Computed distance to the site's neighbours, density of states near the Fermi level, change in volume per atom and maximum atomic spin moment for point defects in crystals that contain platinum

The table below lists the distance to the site's neighbours, density of states near the Fermi level, change in volume per atom and maximum atomic spin moment of 9 point defects in crystals that contain platinum, all calculated with r2SCAN in the unnamed plane-wave code.

| crystal | crystal structure | defect | mean distance to neighbours (Å) | DOS within 0.4 eV of the Fermi level (states/eV per atom) | change in volume (%) | max. spin moment of an atom (μB) |
|---|---|---|---|---|---|---|
| CoPtO2 | R-3m | Ni-doped, cell of 28 atoms | 1.96 | 0.244 | 0.706 | 1.465 |
| AlPt | P2_13 | 12.5% Mn | 2.72 | 0.215 | 1.173 | 3.889 |
| NiPt3 | Cu3Au type | 16.7% Zn | 2.71 | 0.820 | -2.050 | 0.900 |
| AgPt3 | Cu3Au type | Fe-doped, cell of 32 atoms | 2.75 | 0.811 | -0.745 | 3.616 |
| Fe6Co6NiPt | P4mm | 8.33% Ru | 2.70 | 0.587 | 1.252 | 3.113 |
| CoPt | P4/mmm | Ru-doped, cell of 32 atoms | 2.69 | 0.835 | 0.917 | 2.199 |
| PtRu2 | Immm | Mn-doped, cell of 27 atoms | 2.71 | 0.854 | 0.045 | 3.523 |
| Al3Cu2PtIr2 | Cmm2 | Fe-doped, cell of 32 atoms | 2.66 | 0.375 | -0.159 | 3.083 |
| Ni4PdPt2 | R3m | 25% Al | 2.62 | 0.741 | 2.442 | 1.028 |

The distance to the site's neighbours ranges from 1.96 Å for Ni-doped CoPtO2 to 2.75 Å for Fe-doped AgPt3. Crystals with a larger distance to the site's neighbours mostly show a larger maximum atomic spin moment too, although not every pair need follow this. The trend does not hold for NiPt3 with 16.7% Zn and Fe-doped Al3Cu2PtIr2. Although the distance to the site's neighbours of NiPt3 with 16.7% Zn is larger (2.71 Å versus 2.66 Å), its maximum atomic spin moment (0.900 μB) is smaller than that of Fe-doped Al3Cu2PtIr2 (3.083 μB).